Using SIESTA 5.4.2 with AM05, we computed the maximum gap near the Fermi level and maximum atomic spin moment for a set of 15 point defects in crystals that contain oxygen, listed in the table that follows. We took structures that had already been relaxed with PBE.

```
crystal    crystal structure                                                             defect  max. gap near the Fermi level (eV)  max. spin moment of an atom (μB)
Si2GeO6                   C2                                                            16.7% N                                 3.2                             0.748
BaSrZr2O6              I-42m                                                            8.33% N                                 2.4                             0.636
MgZn3O4                 Amm2                                         Cu-doped, cell of 32 atoms                                 0.7                             0.542
ZnSiO3                  C2/m                                       Si vacancy, cell of 29 atoms                                 2.6                             0.537
Zn3BeO4                   Cm                                                           8.33% Cu                                 0.8                             0.531
Li5CuSO2              P4/mmm                                 S-on-Cu antisite, cell of 36 atoms                                 2.5                             0.503
Al2SiO5                  P-1                         Al vacancy (site 3 of 4), cell of 31 atoms                                 4.9                             0.502
MgZnCdO3                P3m1                                       Mg vacancy, cell of 23 atoms                                 0.7                             0.487
KSrVO4                  Pnma                                          Y-doped, cell of 28 atoms                                 3.6                             0.462
Zn2SiO4                I-42d                                       Zn vacancy, cell of 27 atoms                                 2.9                             0.244
MgZn4O5                 R-3m                         Zn vacancy (site 1 of 2), cell of 39 atoms                                 1.4                             0.214
LaTaSi2O8              I-4m2                                         In-doped, cell of 36 atoms                                 2.0                             0.196
Li4TiO4                 Cmcm                                         Sc-doped, cell of 36 atoms                                 4.4                             0.186
Al2O3                    R3m                                  Al interstitial, cell of 36 atoms                                 1.6                             0.157
HfSiO4                 I-4m2  Al-doped, +1% biaxial strain in the (001) plane, cell of 24 atoms                                 5.2                             0.138
```

Across this set, knowing the maximum gap near the Fermi level of a crystal says little about its maximum atomic spin moment. For the 3 entries that contain magnesium, the mean maximum gap near the Fermi level comes to 0.9 eV, while the remaining crystals average 3.0 eV.